For this entry we calculated the maximum atomic spin moment, distance to the site's neighbours and change in volume per atom of 18 point defects in crystals that contain sodium, using PBEsol as implemented in GPAW.

```
crystal     crystal structure                                                              defect  max. spin moment of an atom (μB)  mean distance to neighbours (Å)  change in volume (%)
Na4MnFeCl8               P2/m                                                            12.5% Pb                              4.27                           2.9115                 1.741
Na14Mn2O9                 P-3                                          As-doped, cell of 25 atoms                              3.71                           2.7623                11.355
NaFeO2               P4_12_12                                          Ni-doped, cell of 32 atoms                              3.44                           1.8481                -0.627
Na2Mn2SbAs               P4mm                                                              25% Cu                              3.36                           2.7540                 7.960
NaF                 rock salt                                          Co-doped, cell of 32 atoms                              1.89                           2.2526                -1.098
Na3In2CoO6               C2/m                                                             16.7% N                              0.58                           1.8298                 1.392
Na2Cd3S4                P-43m                                          Pt-doped, cell of 36 atoms                              0.51                           2.3978                -2.187
K2NaCl3                 P-3m1                  8.33% Se, +1.5% biaxial strain in the (0001) plane                              0.35                           3.2036                 1.785
NaI                 rock salt                                          Te-doped, cell of 32 atoms                              0.30                           3.2010                -0.031
NaHF2                    R-3m                                          Cd-doped, cell of 32 atoms                              0.27                           2.5090                 4.098
Na2PdC2                 P-3m1                   8.33% B, −1.2% biaxial strain in the (0001) plane                              0.25                           1.3990                 0.628
NaScO2                   R-3m                                          Pb-doped, cell of 28 atoms                              0.22                           2.3210                 3.614
NaS                  P6_3/mmc  Sb-doped, +1% biaxial strain in the (0001) plane, cell of 32 atoms                              0.22                           2.4999                 1.500
BaNa4S2I2              P4/mmm                                                            12.5% Te                              0.16                           3.5385                -0.495
Na3P                 P6_3/mmc                                          Si-doped, cell of 24 atoms                              0.16                           3.1145                 2.645
NaH                 rock salt                                          Sn-doped, cell of 32 atoms                              0.14                           2.4964                 3.637
NaAsF6                    R-3                                          Si-doped, cell of 32 atoms                              0.13                           1.7000                 1.564
NaLi2H3                 P-3m1                                          Ca-doped, cell of 54 atoms                              0.12                           2.2728                 2.221
```

In this table, the distance to the site's neighbours and the maximum atomic spin moment show no clear relation to each other. For the 3 entries that contain manganese, the mean maximum atomic spin moment comes to 3.78 μB. For all other entries it is 0.58 μB.